# Table of volume per atom, band gap and density for crystals of space group Pm

For 21 crystals of space group Pm, volume per atom, band gap and density as calculated with r2SCAN using the unnamed plane-wave code. The mean atomic mass is not a calculated result. It follows from the formula.

| crystal | volume per atom (Å³) | mean atomic mass (u) | band gap (eV) | density (g/cm³) |
|---|---|---|---|---|
| Sc3Al5N8 | 11.77 | 23.9 | 3.80 | 3.37 |
| TiSi4GeN8 | 11.26 | 24.6 | 2.40 | 3.63 |
| Si7SnC8 | 10.98 | 25.7 | 1.84 | 3.89 |
| GaAl3N4 | 10.65 | 25.8 | 4.15 | 4.03 |
| GaIn2B5N8 | 9.27 | 29.1 | 1.23 | 5.21 |
| Si7Ge | 20.43 | 33.7 | 0.51 | 2.73 |
| AlGaPN | 15.33 | 35.4 | 0.00 | 3.84 |
| GdY3Al4O12 | 10.23 | 36.2 | 5.06 | 5.88 |
| HfTi3O8 | 17.48 | 37.5 | 3.38 | 3.56 |
| SiGeSn2O8 | 10.26 | 38.8 | 2.37 | 6.29 |
| Mg4TeS3 | 25.05 | 40.1 | 2.67 | 2.66 |
| ZrAsPS6 | 26.17 | 43.3 | 1.62 | 2.75 |
| Ta2NbVO10 | 13.42 | 47.6 | 1.80 | 5.88 |
| AlIn3N4 | 14.15 | 53.4 | 0.73 | 6.27 |
| Ni5Pd3Si2Ge6 | 14.08 | 69.0 | 0.00 | 8.14 |
| TiTaSi2 | 15.10 | 71.2 | 0.00 | 7.83 |
| Ni3Cu3Sn2 | 13.16 | 75.5 | 0.00 | 9.53 |
| In2Ni4CuAg | 13.67 | 79.5 | 0.00 | 9.65 |
| NiPt7Si7Ge | 14.88 | 105.8 | 0.00 | 11.81 |
| PdPtSi | 14.38 | 109.9 | 0.00 | 12.69 |
| Pt7IrSi6Ge2 | 15.27 | 117.0 | 0.00 | 12.72 |

Averaged over the 4 crystals that contain oxygen, band gap is 3.15 eV. The remaining crystals average 1.11 eV. On the whole, the larger the band gap, the lower the mean atomic mass. An exception is Mg4TeS3: its band gap is larger than that of GaIn2B5N8 (2.67 eV against 1.23 eV), yet its mean atomic mass is higher (40.1 u against 29.1 u).